For 11 point defects in crystals that contain mercury, distance to the site's neighbours and change in volume per atom were computed with HSE06, using the unnamed code, and are collected below.

```
crystal	crystal structure	defect	mean distance to neighbours (Å)	change in volume (%)
HgS	zinc blende	N-doped, cell of 32 atoms	2.183	-2.9
Ag2HgSiSe2S2	C2	O-doped, cell of 32 atoms	1.584	-1.7
Cd3Hg2SeS4	I-4m2	Zn-doped, cell of 30 atoms	2.379	-1.6
Ag2HgSiTe2Se2	C2	Al-doped, cell of 32 atoms	2.599	-0.6
GaCuHg2S4	I-4	10% Ag	2.550	-0.6
Mg2Zn2Hg3Te7	Cm	4.76% Sb	2.717	-0.2
Cu2HgGeS4	Pmn2_1	Cd-doped, cell of 32 atoms	2.552	-0.1
HgZnTe2	I-42d	Bi-doped, cell of 32 atoms	2.778	0.4
CuAgHgSnS4	I-4	Zn-doped, cell of 64 atoms	2.366	0.7
HgSe	zinc blende	In-doped, cell of 32 atoms	2.637	1.2
Mg2CdHgTe4	P3m1	In-doped, cell of 32 atoms	2.897	1.3
```

As a rule, though with exceptions, the distance to the site's neighbours is larger in crystals whose change in volume per atom is larger. Compared with Al-doped Ag2HgSiTe2Se2, Zn-doped CuAgHgSnS4 has a larger change in volume per atom, 0.7 % against −0.6 %, and nevertheless a smaller distance to the site's neighbours, 2.366 Å against 2.599 Å. Of all entries, In-doped Mg2CdHgTe4 comes out with the largest change in volume per atom (1.3 %) and N-doped HgS with the smallest change in volume per atom (−2.9 %).